# Results for crystals that contain strontium: volume per atom and band gap

Using the unnamed code with r2SCAN+SOC, we computed volume per atom and band gap for 8 crystals that contain strontium. The values follow. The mean atomic mass is taken from the formula rather than computed.

| crystal | mean atomic mass (u) | volume per atom (Å³) | band gap (eV) |
|---|---|---|---|
| SrAg2Ge2 (I4/mmm) | 89.7 | 21.483 | 0.0 |
| Sr2SnSbP2 (P4mm) | 79.6 | 28.781 | 0.0 |
| SrTaO3 (cubic perovskite) | 63.3 | 13.106 | 0.0 |
| Ba2Na3SrP3 (Amm2) | 58.2 | 27.430 | 1.5 |
| SrO (NiAs type) | 51.8 | 16.912 | 3.5 |
| Sr2LiReO6 (Fm-3m) | 46.4 | 12.079 | 2.1 |
| SrTiO3 (R-3) | 36.7 | 13.224 | 4.1 |
| SrSc2NbO6 (R32) | 36.6 | 12.745 | 0.0 |

Values of volume per atom run from 12.079 Å³ (Sr2LiReO6) up to 28.781 Å³ (Sr2SnSbP2). Crystals whose mean atomic mass is higher tend to have a larger volume per atom as well.

This does not hold for SrTaO3 and SrO. Although SrTaO3 has the higher mean atomic mass (63.3 u against 51.8 u), its volume per atom of 13.106 Å³ is smaller than the 16.912 Å³ of SrO. Mean volume per atom: 13.613 Å³ for the 5 crystals that contain oxygen, 25.898 Å³ for the others.